Results for crystals of space group P4/mmm that contain nitrogen: calculated density and lattice parameter a

Calculations with WC in Quantum ESPRESSO provided the density and lattice parameter a of 10 crystals of space group P4/mmm that contain nitrogen, which are presented in the following table. It should be added that the mean atomic mass follows from the formula alone and is not an outcome of the calculations.

| crystal | density (g/cm³) | mean atomic mass (u) | a (Å) |
|---|---|---|---|
| InAlN2 | 6.527 | 42.45 | 3.127 |
| ScAlN2 | 4.162 | 24.99 | 3.039 |
| Ti4CN3 | 5.371 | 30.69 | 2.993 |
| YInN2 | 7.048 | 57.94 | 3.380 |
| LuInN2 | 10.279 | 79.45 | 3.309 |
| ScInN2 | 6.508 | 46.95 | 3.224 |
| ScGaN2 | 5.650 | 35.67 | 3.088 |
| YScN2 | 5.217 | 40.47 | 3.319 |
| GaAlN2 | 5.793 | 31.18 | 2.934 |
| ZrNbN2 | 7.864 | 53.04 | 3.164 |

For most pairs of crystals in the table, the one with the larger lattice parameter a also has the higher mean atomic mass. YScN2 and ZrNbN2 go against this tendency. YScN2 has the larger lattice parameter a of the two (3.319 Å against 3.164 Å). Yet its mean atomic mass is lower: 40.47 u against 53.04 u. Of all entries, YInN2 has the largest lattice parameter a and GaAlN2 the smallest lattice parameter a, at 3.380 Å and 2.934 Å respectively. LuInN2 and YScN2 have nearly the same lattice parameter a (3.309 Å and 3.319 Å), yet their mean atomic mass values differ clearly, at 79.45 u against 40.47 u.